Calculated minimum direct gap and effective electron mass of crystals that contain bismuth

In the table below are the minimum direct gap and effective electron mass of 6 crystals that contain bismuth. These values were not taken from elsewhere but calculated by us with vdW-DF-C09 in SIESTA. Structural relaxation had already been carried out with rev-vdW-DF2 before these values were calculated. Unlike the other columns, the mean atomic mass was not calculated but taken from the formula of each crystal.

| crystal | structure | minimum direct gap (eV) | electron mass (mₑ) | mean atomic mass (u) |
|---|---|---|---|---|
| SnBi4Te7 | P-3m1 | 0.355 | 0.115 | 154 |
| GeSnBi4Te8 | C2/m | 0.433 | 0.118 | 146 |
| TaSn2BiO6 | Pmm2 | 1.668 | 0.577 | 72 |
| Ca2TaBiO6 | Pmm2 | 1.931 | 2.027 | 57 |
| Sr2TaBiO6 | Pmm2 | 2.125 | 2.268 | 66 |
| Ba2TaBiO6 | Pmm2 | 2.214 | 1.132 | 76 |

The minimum direct gap ranges from 0.355 eV for SnBi4Te7 up to 2.214 eV for Ba2TaBiO6. The table suggests that a larger minimum direct gap goes, more often than not, with a larger effective electron mass. This tendency does not hold everywhere. Ba2TaBiO6 has a larger minimum direct gap than Ca2TaBiO6 (2.214 eV against 1.931 eV), yet its effective electron mass of 1.132 mₑ is smaller than the 2.027 mₑ of Ca2TaBiO6. On average, the minimum direct gap is 0.819 eV among the 3 crystals that contain tin, compared with 2.090 eV among the rest of the table.

Calculations of this kind do not show whether all of these crystals can actually be made, and some of them exist only on paper.